# Longitudinal speed of sound and volume per atom of crystals that contain selenium

Each row of the table is one of 10 crystals that contain selenium, and the columns give the longitudinal speed of sound and volume per atom. These numbers were not measured but calculated, with r2SCAN in the unnamed plane-wave code.

| crystal | longitudinal speed of sound (km/s) | volume per atom (Å³) |
|---|---|---|
| In2Ag2TeSe3 (Fmm2) | 3.417 | 29.42 |
| SnSe2 (Fd-3m) | 3.497 | 27.25 |
| In2Ag2SeS3 (C2) | 3.859 | 25.41 |
| Mg3ZnSe4 (P-43m) | 4.623 | 25.39 |
| ZnAg2SiSe4 (I-4) | 3.837 | 24.12 |
| PdPt3Te7Se (P1) | 3.757 | 23.94 |
| PdPt3Te5Se3 (R3) | 3.740 | 22.76 |
| Nb3Se4 (P6_3/m) | 4.647 | 22.05 |
| TiZnCu2Se2S2 (Fmm2) | 4.718 | 20.31 |
| CuSe (zinc blende) | 3.993 | 20.13 |

In this table, a higher longitudinal speed of sound mostly comes with a smaller volume per atom. We should read this as a tendency, since not every pair of crystals follows it. We can see an exception when we compare In2Ag2SeS3 with PdPt3Te5Se3. In2Ag2SeS3 has the higher longitudinal speed of sound (3.859 km/s against 3.740 km/s), and yet its volume per atom of 25.41 Å³ is larger than the 22.76 Å³ of PdPt3Te5Se3. A second exception appears when we compare Mg3ZnSe4 with PdPt3Te7Se. The longitudinal speed of sound of Mg3ZnSe4 is 4.623 km/s, against 3.757 km/s for PdPt3Te7Se, yet its volume per atom of 25.39 Å³ is larger than the 23.94 Å³ of PdPt3Te7Se. Calculations of this kind do not tell us whether all of these crystals can actually be made. Some of them exist only on paper.